The table lists density of states near the Fermi level, density and volume per atom for 7 crystals that contain germanium, calculated with LDA in CP2K. The column of mean atomic mass follows directly from each formula.

```
crystal          DOS within 0.2 eV of the Fermi level (states/eV per atom)  mean atomic mass (u)  density (g/cm³)  volume per atom (Å³)
GeSn (wurtzite)                                                       0.03                  95.7             5.84                27.219
Ga2Ge2Te5 (R3m)                                                       0.28                 102.5             6.55                25.974
VGe2Sb (R3m)                                                          0.73                  79.5             7.03                18.773
Si2GeC (Cm)                                                           0.10                  35.2             4.00                14.621
GeSnC2 (R3m)                                                          0.17                  53.8             6.65                13.438
Ni6Si2Ge (P-6)                                                        0.30                  53.4             8.34                10.638
Sc2Ge2Te5 (R3m)                                                       0.20                  97.0             5.92                27.216
```

The density of states near the Fermi level is highest for VGe2Sb, at 0.73 states/eV per atom, and lowest for GeSn, at 0.03 states/eV per atom. A higher density tends to go with a higher density of states near the Fermi level. Compare GeSn with Si2GeC. With 5.84 g/cm³, GeSn has the higher density (against 4.00 g/cm³), yet its density of states near the Fermi level of 0.03 states/eV per atom is lower than the 0.10 states/eV per atom of Si2GeC.